Crystals of space group C2/m: formation energy and density

The table lists the formation energy and density of 15 crystals of space group C2/m, calculated with SCAN in VASP 6.6.1. Unlike the other columns, the mean atomic mass comes from the formula alone.

```
crystal,mean atomic mass (u),formation energy (eV/atom),density (g/cm³)
Sn2Pb3Se5,125.4,-0.508,7.354
Sn2Pb3S5,101.9,-0.532,6.619
Pb2SO5,65.8,-1.598,7.153
Sn2SO5,43.7,-1.495,5.027
Ge3Te2Se,92.0,-0.073,6.165
Ca2TaBiO6,56.6,-2.756,6.772
Ta2Mo3,129.9,-0.113,13.264
ZnSnO3,46.4,-1.789,6.103
WMoO6,47.0,-2.127,6.064
TaPb2BiO6,90.0,-1.898,10.064
Sr2TaBiO6,66.1,-2.777,7.447
Sr2SO5,35.9,-2.572,3.913
Ba2TaBiO6,76.1,-2.797,8.047
Pb3Te2Se,159.3,-0.464,8.137
Nb2Mo3,94.7,-0.082,9.608
```

As a rule, the mean atomic mass is higher where the density is higher. TaPb2BiO6 is an exception: its density is higher than that of Sn2Pb3Se5 (10.064 g/cm³ against 7.354 g/cm³), yet its mean atomic mass is lower (90.0 u against 125.4 u). More room per atom makes Sn2Pb3Se5 the less dense crystal: 28.31 Å³, compared with 14.85 Å³ for TaPb2BiO6. This more than offsets its heavier atoms. Sr2TaBiO6 is also an exception: its density is higher than that of Sn2Pb3S5 (7.447 g/cm³ against 6.619 g/cm³), yet its mean atomic mass, 66.1 u, is lower than the 101.9 u of Sn2Pb3S5. Sn2Pb3S5 has heavier atoms than Sr2TaBiO6 but is still less dense, since its volume per atom of 25.57 Å³ exceeds the 14.74 Å³ of Sr2TaBiO6. Down the group, the density increases step by step: Ca2TaBiO6 6.772 g/cm³, Sr2TaBiO6 7.447 g/cm³, Ba2TaBiO6 8.047 g/cm³. With almost equal density, 8.047 g/cm³ for Ba2TaBiO6 and 8.137 g/cm³ for Pb3Te2Se, the two differ clearly in mean atomic mass: 76.1 u against 159.3 u. Of the crystals, 3 contain molybdenum. Their mean density is 9.645 g/cm³, against 6.900 g/cm³ for the rest.